We look at the density and mean nearest-neighbour distance of 18 crystals of space group Pmm2. The numbers are calculated, not measured. The method is PBEsol, and the program is VASP. The mean atomic mass follows from the formula, not from the calculations.

| crystal | density (g/cm³) | mean nearest-neighbour distance (Å) | mean atomic mass (u) |
|---|---|---|---|
| Si5C3 | 2.87 | 1.9360 | 22.06 |
| VCrN2 | 6.74 | 2.0163 | 32.74 |
| Ga3AlN4 | 5.45 | 1.9181 | 36.52 |
| Ba3MgSn4O12 | 6.57 | 2.1426 | 55.16 |
| Co8SiGe3 | 9.11 | 2.3150 | 59.79 |
| TaNbS5 | 3.85 | 2.2544 | 62.02 |
| AlCu6Sn | 8.46 | 2.5591 | 65.87 |
| Ba2NbBiO6 | 6.43 | 2.1260 | 67.25 |
| CoPdAsP | 7.92 | 2.3432 | 67.81 |
| Ta2S5 | 5.62 | 2.3360 | 74.60 |
| InCu5Sn2 | 8.75 | 2.6055 | 83.75 |
| MnFeCoPt | 12.64 | 2.4482 | 91.20 |
| Pd8SiGe3 | 10.51 | 2.5050 | 91.44 |
| Ga5InSb5P | 5.46 | 2.6062 | 91.93 |
| Hf2WMoSi4 | 9.85 | 2.6307 | 93.64 |
| GaIn3SbAs3 | 5.60 | 2.5831 | 95.09 |
| SnPb3S4 | 7.14 | 2.8514 | 108.57 |
| Ag5PdSn2 | 10.39 | 2.8484 | 110.40 |

Crystals with a larger mean nearest-neighbour distance mostly have a higher mean atomic mass as well. This is a tendency, not a strict rule. One exception is Co8SiGe3 against Ba2NbBiO6. Co8SiGe3 has the larger mean nearest-neighbour distance (2.3150 Å against 2.1260 Å). Yet its mean atomic mass is lower: 59.79 u against 67.25 u. We see the same break with AlCu6Sn and Ta2S5. For AlCu6Sn, the mean nearest-neighbour distance is 2.5591 Å. For Ta2S5, it is 2.3360 Å. So AlCu6Sn has the larger mean nearest-neighbour distance of the two. Still, its mean atomic mass is lower: 65.87 u for AlCu6Sn and 74.60 u for Ta2S5. The largest mean nearest-neighbour distance in the table is that of SnPb3S4. The smallest is that of Ga3AlN4.

Keep one limit in mind. Such calculations cannot show that every crystal here can be made. Some have only been described on paper.